The table lists the density of states near the Fermi level and defect formation energy of 9 silver vacancies in crystals that contain silver. All values were calculated with PBE in VASP.

| crystal | crystal structure | defect | DOS within 0.4 eV of the Fermi level (states/eV per atom) | defect formation energy (eV) |
|---|---|---|---|---|
| CuAg5Sn2 | Pmm2 | Ag vacancy (site 2 of 3), cell of 31 atoms | 0.29 | 0.395 |
| Ta2Al5Ag | P4/mmm | Ag vacancy, cell of 31 atoms | 0.57 | 0.693 |
| VAlAg2O4 | P-3m1 | Ag vacancy, cell of 31 atoms | 0.25 | -0.344 |
| Ag6SnSb | Pmm2 | Ag vacancy (site 1 of 4), cell of 31 atoms | 0.29 | 0.235 |
| Ti2Ag | I4/mmm | Ag vacancy, cell of 26 atoms | 0.82 | 1.368 |
| Ga2Ag | P4/mmm | Ag vacancy, cell of 23 atoms | 0.38 | 0.294 |
| AlAg3 | Cu3Au type | Ag vacancy, cell of 31 atoms | 0.33 | 0.650 |
| Ag3Sb | Pmm2 | Ag vacancy (site 3 of 3), cell of 31 atoms | 0.32 | 0.396 |
| Li2AgSn | F-43m | Ag vacancy, cell of 31 atoms | 0.30 | 1.124 |

In most cases, a higher density of states near the Fermi level goes with a higher defect formation energy. Exceptions may occur. Against this tendency, the defect formation energy of the Ag vacancy in Ga2Ag (0.294 eV) is lower than that of the Ag vacancy in Li2AgSn (1.124 eV), although the Ag vacancy in Ga2Ag has a higher density of states near the Fermi level (0.38 states/eV per atom against 0.30 states/eV per atom). At the top of the range in defect formation energy stands the Ag vacancy in Ti2Ag, with 1.368 eV. At the bottom stands the Ag vacancy in VAlAg2O4, with -0.344 eV.